For 14 crystals of two elements, the density of states near the Fermi level and Fermi velocity were calculated with PBEsol+SOC, using Elk 10.4.9. The table collects the results. The crystal structures had been relaxed with r2SCAN before these calculations. The column of mean atomic masses is derived from the formulas rather than computed.

```
crystal,structure,DOS within 0.2 eV of the Fermi level (states/eV per atom),mean Fermi velocity (×10⁵ m/s),mean atomic mass (u)
FeSe,rock salt,2.013,2.1,67.4
FeS,rock salt,1.619,2.6,44.0
Cs3Sr,Cu3Au type,1.290,3.2,121.6
Cu2O,antifluorite,1.276,1.0,47.7
Rb3Sr,Cu3Au type,1.102,4.7,86.0
TiAl,P4/mmm,0.937,3.6,37.4
ZrAl,P4/mmm,0.763,4.8,59.1
HfAl,P4/mmm,0.736,5.1,102.7
FeO,rock salt,0.639,3.1,35.9
SrHg,CsCl type,0.631,5.4,144.1
InP,rock salt,0.548,7.2,72.9
GaAs,rock salt,0.508,9.6,72.3
GaSb,rock salt,0.506,11.6,95.7
TaC,rock salt,0.316,9.5,96.5
```

There is a tendency for the density of states near the Fermi level to be lower in crystals whose Fermi velocity is higher. Compare Rb3Sr with FeO: a higher Fermi velocity for Rb3Sr (4.7 ×10⁵ m/s against 3.1 ×10⁵ m/s) comes with a higher density of states near the Fermi level (1.102 states/eV per atom against 0.639 states/eV per atom). Averaged over the 3 crystals that contain iron, the density of states near the Fermi level is 1.424 states/eV per atom. For the remaining crystals it is 0.783 states/eV per atom.